I ran Stillinger-Weber calculations in LAMMPS for 16 crystals that contain sulfur and collected their volume per atom, transverse speed of sound and bulk modulus in the table below. I derived the mean atomic mass from each formula. It is not an output of the calculations.

| crystal | structure | mean atomic mass (u) | volume per atom (Å³) | transverse speed of sound (km/s) | bulk modulus (GPa) |
|---|---|---|---|---|---|
| Zn4CdS5 | I-4m2 | 53 | 20.72 | 2.472 | 75 |
| Zn5CdHg2S8 | Pm | 69 | 21.68 | 2.423 | 85 |
| Zn2CdHgS4 | P1 | 72 | 22.26 | 2.321 | 75 |
| ZnHg2S3 | Imm2 | 94 | 23.19 | 1.759 | 70 |
| Zn4Hg4Se3S5 | Cm | 91 | 23.53 | 1.997 | 69 |
| ZnHg3S4 | P6_3mc | 99 | 23.72 | 1.772 | 68 |
| Cd4SeS3 | P3m1 | 78 | 25.53 | 2.759 | 59 |
| Cd4SeS3 | Amm2 | 78 | 25.53 | 2.758 | 59 |
| Cd3HgSeS3 | P3m1 | 89 | 25.59 | 2.428 | 61 |
| ZnCd3Se3S | Amm2 | 84 | 25.60 | 2.478 | 60 |
| Hg5SeS4 | R3m | 121 | 25.69 | 1.714 | 65 |
| Cd2HgSe2S | I-4m2 | 103 | 26.86 | 2.146 | 55 |
| Zn2Cd2Te2SeS | Amm2 | 90 | 27.19 | 2.218 | 60 |
| Hg4TeSeS2 | P3m1 | 134 | 27.73 | 1.495 | 55 |
| Cd4TeSe2S | P-42m | 96 | 28.43 | 2.291 | 52 |
| Cd3Hg3Te3Se2S | Cm | 126 | 30.30 | 1.703 | 48 |

Of all entries, Zn5CdHg2S8 shows the highest bulk modulus (85 GPa), while Cd3Hg3Te3Se2S shows the lowest bulk modulus (48 GPa). In general, a higher bulk modulus goes with a smaller volume per atom in this set, with some exceptions. One exception is Hg5SeS4: its bulk modulus is higher than that of Cd4SeS3 (P3m1) (65 GPa against 59 GPa), yet its volume per atom is larger (25.69 Å³ against 25.53 Å³). Taking only the 11 crystals that contain selenium, I get a mean bulk modulus of 58 GPa, compared with 75 GPa for all other entries.